Crystals of three elements and their minimum direct gap and density

This table covers 14 crystals of three elements. For each, it gives the minimum direct gap and density. We calculated them with PW91 in SIESTA.

| crystal | structure | minimum direct gap (eV) | density (g/cm³) |
|---|---|---|---|
| LiBO2 | P2_1/c | 5.4 | 2.1 |
| ZrHfO4 | I4_1/a | 4.3 | 8.1 |
| ZrHfO4 | Pc | 4.1 | 8.0 |
| LaClO | P4/nmm | 4.1 | 5.3 |
| AlGaO3 | R3c | 3.6 | 5.1 |
| KSrI3 | P4/mbm | 3.6 | 3.4 |
| PbZrO3 | cubic perovskite | 2.4 | 7.9 |
| Mg4CdS5 | R3m | 2.3 | 2.6 |
| SrTiO3 | cubic perovskite | 2.2 | 5.0 |
| CsPbCl3 | cubic perovskite | 2.2 | 4.0 |
| PbTiO3 | cubic perovskite | 1.7 | 8.1 |
| Al3AsP2 | Imm2 | 1.7 | 2.7 |
| NaTlO2 | R-3m | 0.7 | 7.5 |
| TiRuO3 | R3c | 0.5 | 6.3 |

In this table, the minimum direct gap of LiBO2 is the largest, at 5.4 eV. That of TiRuO3 is the smallest, at 0.5 eV. In this set, the density does not follow the minimum direct gap in any clear way. Crystals that contain titanium number 3. On average their minimum direct gap is 1.5 eV, against 3.1 eV for the others.

PW91 typically overestimates volumes a little. As a result, densities are slightly low.